VASP calculations with PBE gave the density and volume per atom of the 10 crystals of space group P2_1/c set out in the table. Mean atomic masses are worked out from the formulae alone and are not part of the computed results.

| crystal | mean atomic mass (u) | density (g/cm³) | volume per atom (Å³) |
|---|---|---|---|
| Ag | 108 | 9.93 | 18.0 |
| HfO2 | 70 | 9.98 | 11.7 |
| BSe | 45 | 4.76 | 15.7 |
| BeCdS4 | 42 | 3.90 | 17.7 |
| P | 31 | 2.42 | 21.3 |
| Si | 28 | 2.65 | 17.6 |
| VO2 | 28 | 4.61 | 9.9 |
| TiO2 | 27 | 4.44 | 9.9 |
| Na | 23 | 1.04 | 36.7 |
| B | 11 | 2.81 | 6.4 |

The highest density in the table belongs to HfO2 (9.98 g/cm³), and the lowest to Na (1.04 g/cm³). Density and mean atomic mass broadly go together here: a higher density usually comes with a higher mean atomic mass. TiO2 goes against this: its density is higher than that of P (4.44 g/cm³ against 2.42 g/cm³), yet its mean atomic mass is lower (27 u against 31 u). P is less dense than TiO2 despite its heavier atoms, because they take up more room (21.3 Å³ per atom against 9.9 Å³).